Computed mean nearest-neighbour distance and ionisation energy for films that contain silicon

This entry collects 10 films that contain silicon. For each one I list the mean nearest-neighbour distance and ionisation energy, calculated in Quantum ESPRESSO at the PBE level.

| crystal | crystal structure | film | mean nearest-neighbour distance (Å) | ionisation energy (eV) |
|---|---|---|---|---|
| SiGe2Pb(11-20) | R3m | 4.2 Å | 2.4966 | 4.691 |
| NbSiC2(11-20) | R3m | 6.4 Å | 1.8957 | 4.102 |
| Si2N2O(010) | Cmc2_1 | 5.5 Å | 1.6409 | 6.387 |
| MgSiO3(100) | C2/m | 15.6 Å | 1.7856 | 6.566 |
| Si5PbC6(10-10) | P31m | 4.8 Å | 1.8381 | 5.395 |
| Si3N4(0001) | P6_3/m | 7.3 Å | 1.6865 | 5.766 |
| HfSiO4(010) | Cmmm | 13.1 Å | 1.8588 | 7.151 |
| TaIrSi2(100) | Pmn2_1 | 4.1 Å | 2.4775 | 4.763 |
| SiO2(110) | – | 12 Å, O at the surface | 1.6060 | 7.992 |
| NbSi2BiO8(100) | I-4m2 | 3.4 Å | 1.7194 | 6.582 |

SiGe2Pb(11-20) has the largest mean nearest-neighbour distance in the table (2.4966 Å), and SiO2(110) has the smallest mean nearest-neighbour distance (1.6060 Å). The mean nearest-neighbour distance and the ionisation energy tend to move in opposite directions in this table, although a few rows break the pattern. HfSiO4(010) and Si3N4(0001) do not fit the trend: mean nearest-neighbour distance 1.8588 Å against 1.6865 Å, yet ionisation energy 7.151 eV against 5.766 eV, so the ionisation energy of HfSiO4(010) is higher. The same kind of break shows up for NbSi2BiO8(100) and Si2N2O(010). With 1.7194 Å, NbSi2BiO8(100) has a larger mean nearest-neighbour distance than Si2N2O(010) with 1.6409 Å, but NbSi2BiO8(100) ends up with the higher ionisation energy, 6.582 eV versus 6.387 eV. Si5PbC6(10-10) and HfSiO4(010) have nearly the same mean nearest-neighbour distance (1.8381 Å and 1.8588 Å), but clearly different ionisation energies (5.395 eV and 7.151 eV).